**Change in volume per atom, distance to the site's neighbours and substitution energy across chlorine-doped crystals**

Here are 13 chlorine-doped crystals. We calculated their change in volume per atom, distance to the site's neighbours and substitution energy with PBEsol, using the unnamed code.

```
crystal      crystal structure                      defect  change in volume (%)  mean distance to neighbours (Å)  substitution energy (eV)
BaSrTa2O6               P4/mmm  Cl-doped, cell of 40 atoms                   2.7                           2.3295                      4.99
MgPt5P                  P4/mmm  Cl-doped, cell of 28 atoms                   1.2                           2.5006                      4.58
Gd2O3                     Ia-3  Cl-doped, cell of 40 atoms                   2.2                           2.6769                      3.68
RuO2                      Pa-3  Cl-doped, cell of 24 atoms                   4.1                           2.1507                      2.81
La2CuO4                 I4/mmm  Cl-doped, cell of 35 atoms                   2.6                           2.6606                      1.54
Zr2CN                   P4/mmm  Cl-doped, cell of 32 atoms                   2.5                           2.5067                      1.29
RuO3                    P6_322  Cl-doped, cell of 24 atoms                   3.9                           2.2977                      0.92
ZnCuO2                    P3m1  Cl-doped, cell of 36 atoms                   3.4                           2.3765                      0.65
ThSiS                   I4/mmm  Cl-doped, cell of 30 atoms                   0.1                           2.9351                      0.54
PbSe2                   I4/mcm  Cl-doped, cell of 24 atoms                   0.0                           2.8884                     -0.39
Mg3Pb4Se4S3                R3m  Cl-doped, cell of 42 atoms                  -0.3                           2.9817                     -0.42
In3SbTe2                  Immm  Cl-doped, cell of 30 atoms                   0.0                           3.1206                     -0.63
TiNbS4                    Cmmm  Cl-doped, cell of 24 atoms                   0.9                           2.6869                     -0.78
```

- Which crystal has the largest distance to the site's neighbours? That's Cl-doped In3SbTe2, at 3.1206 Å. The smallest belongs to Cl-doped RuO2, at 2.1507 Å.
- The distance to the site's neighbours and the change in volume per atom mostly pull in opposite directions. The crystals with the larger distance to the site's neighbours tend to have the smaller change in volume per atom.
- The trend isn't perfect. Compare Cl-doped La2CuO4 with Cl-doped MgPt5P. Distance to the site's neighbours: 2.6606 Å and 2.5006 Å. Change in volume per atom: 2.6 % and 1.2 %. So Cl-doped La2CuO4 has the larger distance to the site's neighbours, but its change in volume per atom is larger.
- Mean distance to the site's neighbours: 2.4153 Å for the 6 crystals that contain oxygen, 2.8029 Å for the others.

The defects are neutral. Their energies are for atoms exchanged with the pure elements.